The 11 crystals of space group Cmcm that contain hydrogen in the table below are compared by their density of states near the Fermi level, density and mean nearest-neighbour distance, which were computed with VASP 6.6.1 at the PBEsol level. While the other values come from the calculations, the mean atomic mass is fixed by the formula of each crystal.

```
crystal  DOS within 0.2 eV of the Fermi level (states/eV per atom)  density (g/cm³)  mean nearest-neighbour distance (Å)  mean atomic mass (u)
FeHSe2                                                        0.72             5.59                                2.048                  53.7
FeHO2                                                         0.65             4.52                                1.563                  22.2
MnHSe2                                                        0.54             5.20                                2.101                  53.5
TiHS2                                                         0.38             3.20                                2.008                  28.2
NiHO2                                                         0.37             4.94                                1.552                  22.9
MgTiH3                                                        0.34             2.83                                1.875                  15.0
MgZrH3                                                        0.27             3.83                                1.968                  23.7
MgHfH3                                                        0.24             6.83                                1.955                  41.2
MgSnH3                                                        0.17             4.01                                2.016                  29.2
CrHSe2                                                        0.14             4.83                                2.124                  52.7
GeH4                                                          0.14             3.22                                1.069                  15.3
```

Of all the crystals in the table, MgHfH3 has the highest density at 6.83 g/cm³, while MgTiH3 has the lowest density at 2.83 g/cm³. There is a tendency in the table for a higher mean atomic mass to go together with a higher density, even if not every crystal fits it. One exception can be seen when comparing TiHS2 with FeHO2. Although TiHS2 has the higher mean atomic mass (28.2 u against 22.2 u), its density of 3.20 g/cm³ is lower than that of FeHO2, which is 4.52 g/cm³. The reason TiHS2 is less dense than FeHO2, despite its heavier atoms, lies entirely in the space they occupy. The volume per atom of TiHS2 is 14.667 Å³, compared with 8.166 Å³ for FeHO2, and because density equals mean atomic mass divided by volume per atom, this outweighs the difference in mass. If the table is split into the 3 crystals that contain selenium and the others, the mean density is 5.21 g/cm³ for the first group and 4.17 g/cm³ for the second.